Calculations were carried out with CP2K 2026.2 at the PBE+D3(BJ) level for 9 films with (0001) faces. The minimum direct gap, ionisation energy and electron affinity obtained are listed below. All structures had been relaxed previously, using PBEsol.

```
crystal        crystal structure             film  minimum direct gap (eV)  ionisation energy (eV)  electron affinity (eV)
Ga2O3(0001)                 R-3c            6.7 Å                      3.2                    7.28                   4.142
GeSn(0001)                  R-3m  7.1 Å, H-capped                      0.2                    4.68                   4.449
SiO2(0001)                P3_221            5.5 Å                      3.6                    8.32                   4.806
AlInTe3(0001)                R-3           19.5 Å                      0.4                    5.27                   5.077
Lu2O3(0001)                P-3m1            5.7 Å                      3.7                    6.48                   3.064
GaInO3(0001)                 R-3           18.8 Å                      1.7                    6.27                   4.533
Al2O3(0001)                 R-3c            4.3 Å                      3.5                    5.61                   2.167
Ga3NO3(0001)              P6_3/m            7.8 Å                      0.8                    5.32                   4.553
In2S3(0001)                 R-3c           11.7 Å                      1.0                    6.86                   5.967
```

Crystals with a larger minimum direct gap tend to have a higher ionisation energy as well. Al2O3(0001) goes against this: its minimum direct gap is larger than that of In2S3(0001) (3.5 eV against 1.0 eV), yet its ionisation energy is lower (5.61 eV against 6.86 eV). The ionisation energy ranges from 4.68 eV for GeSn(0001) to 8.32 eV for SiO2(0001).